Data set: surface energy and mean nearest-neighbour distance of films that contain phosphorus

We calculate the surface energy and mean nearest-neighbour distance of 10 films that contain phosphorus with SevenNet-l3i5, running SevenNet 0.13.0, and collect the results in this table.

| crystal | crystal structure | film | surface energy (J/m²) | mean nearest-neighbour distance (Å) |
|---|---|---|---|---|
| Ta2AsP(11-20) | P-6m2 | 6.7 Å | 1.87 | 2.5282 |
| SrCaPBr(110) | P4/mmm | 12.3 Å | 0.28 | 2.9398 |
| Ga3AsPN(11-20) | P3m1 | 5.6 Å | 0.43 | 2.1515 |
| GaInP2(110) | I-42d | 6.0 Å | 0.66 | 2.4022 |
| ZrP2(010) | Pnma | 7.0 Å | 1.24 | 2.4149 |
| WP2(010) | Cmc2_1 | 5.6 Å | 0.61 | 2.3155 |
| Ga2SbP(100) | Pmn2_1 | 6.2 Å | 0.46 | 2.4199 |
| GaP(110) | zinc blende | 9.6 Å | 0.67 | 2.3503 |
| MoP(11-20) | WC type | 6.4 Å | 1.74 | 2.4165 |
| Ga2PN(11-20) | R3m | 5.3 Å | 0.50 | 2.0082 |

We see no clear link between the surface energy and the mean nearest-neighbour distance across this table. The mean nearest-neighbour distance ranges from 2.0082 Å for Ga2PN(11-20) to 2.9398 Å for SrCaPBr(110).